# Change in volume per atom and distance to the site's neighbours of point defects in crystals that contain palladium

The following table gives calculated change in volume per atom and distance to the site's neighbours for 9 point defects in crystals that contain palladium. The calculations used PET-OMat-S and were carried out in UPET 0.3.1.

| crystal | crystal structure | defect | change in volume (%) | mean distance to neighbours (Å) |
|---|---|---|---|---|
| PdPtSiGe | Pmn2_1 | 12.5% Ga | −0.23 | 2.70 |
| Zr2InPd2Sb | I-42d | Cu-doped, cell of 24 atoms | −0.79 | 2.74 |
| PdPt5Si3 | C2 | Au-doped, cell of 36 atoms | 0.71 | 2.75 |
| LiPd3 | Cu3Au type | As-doped, cell of 32 atoms | 0.95 | 2.75 |
| Pd3PtSi2Ge2 | Pm | 25% Sn | 2.76 | 2.77 |
| Pd2SiGe | Pmn2_1 | 12.5% In | 1.00 | 2.80 |
| AuPd | R-3m | Pt-doped, −0.5% biaxial strain in the (0001) plane, cell of 32 atoms | −0.25 | 2.82 |
| CoPd2IrAs2 | Pmn2_1 | 12.5% Ni | −1.12 | 2.85 |
| ThPd | Pnma | Pt-doped, cell of 32 atoms | 0.01 | 3.06 |

Of the crystals listed, Pt-doped ThPd has the largest distance to the site's neighbours (3.06 Å) and PdPtSiGe with 12.5% Ga has the smallest distance to the site's neighbours (2.70 Å). No clear trend links change in volume per atom to distance to the site's neighbours in this set of crystals. The 3 crystals that contain platinum have a mean distance to the site's neighbours of 2.74 Å. The others average 2.84 Å.